All values in the table are calculated results: the maximum zone-centre phonon frequency without LO shift, mean nearest-neighbour distance and minimum optical phonon frequency of 9 crystals of space group C2/m, obtained with PBEsol in GPAW.

| crystal | max. phonon at Γ, no LO shift (cm⁻¹) | mean nearest-neighbour distance (Å) | min. optical phonon at Γ (cm⁻¹) |
|---|---|---|---|
| TaAsP | 379 | 2.536 | 131.8 |
| SiGe2 | 462 | 2.389 | 82.2 |
| TaAs2 | 281 | 2.595 | 123.4 |
| Na2ZnSnO4 | 560 | 2.162 | 135.5 |
| Na2CdSnSe4 | 204 | 2.776 | 59.4 |
| Li2LuBiS4 | 281 | 2.678 | 60.4 |
| Si3Ge | 499 | 2.364 | 87.8 |
| Rb2CaHfSe4 | 220 | 2.875 | 52.5 |
| Pb6SeS5 | 220 | 2.943 | 38.4 |

In general, the mean nearest-neighbour distance goes down as the maximum zone-centre phonon frequency without LO shift goes up, although not in every case. Pb6SeS5 and Na2CdSnSe4 depart from this pattern. The maximum zone-centre phonon frequency without LO shift is higher for Pb6SeS5 (220 cm⁻¹) than for Na2CdSnSe4 (204 cm⁻¹), yet the mean nearest-neighbour distance of Pb6SeS5, at 2.943 Å, is larger than the 2.776 Å found for Na2CdSnSe4. Of all the crystals in the table, Pb6SeS5 has the largest mean nearest-neighbour distance (2.943 Å) and Na2ZnSnO4 the smallest (2.162 Å). Keep in mind that these calculations cannot show whether every one of these crystals can be made. Some are only known on paper.